### Point defects in crystals that contain indium and their substitution energy, change in volume per atom and density of states near the Fermi level

The table lists the substitution energy, change in volume per atom and density of states near the Fermi level of 8 point defects in crystals that contain indium. All values were calculated with PBEsol in the unnamed plane-wave code.

```
crystal   crystal structure                      defect  substitution energy (eV)  change in volume (%)  DOS within 0.4 eV of the Fermi level (states/eV per atom)
Nb3In                 Pm-3n  Ge-doped, cell of 32 atoms                      -1.3                -0.972                                                       1.25
Zr3InN2            P6_3/mmc   O-doped, cell of 36 atoms                      -1.4                -0.113                                                       0.45
Mg2AlIn                P2/m  Si-doped, cell of 32 atoms                       0.3                -0.538                                                       0.41
In2Pt          antifluorite  Mg-doped, cell of 24 atoms                      -0.3                -0.355                                                       0.40
In2Ag                I4/mcm  Cd-doped, cell of 24 atoms                       0.3                 1.401                                                       0.38
In2Au          antifluorite  Hg-doped, cell of 24 atoms                       0.3                 0.066                                                       0.33
InAgSe2                R-3m  Bi-doped, cell of 52 atoms                       1.3                 1.119                                                       0.33
In2CuAu3               P4mm  Hg-doped, cell of 24 atoms                       0.5                 1.707                                                       0.30
```

There is an inverse trend between the change in volume per atom and the density of states near the Fermi level. Crystals with a larger change in volume per atom mostly show a lower density of states near the Fermi level. An exception is Cd-doped In2Ag. Its change in volume per atom of 1.401 % is larger than the 0.066 % of Hg-doped In2Au. Its density of states near the Fermi level of 0.38 states/eV per atom is higher than the 0.33 states/eV per atom of Hg-doped In2Au. The change in volume per atom ranges from -0.972 % for Ge-doped Nb3In to 1.707 % for Hg-doped In2CuAu3. The energies are for neutral defects. Atoms are taken from or given to the pure elements.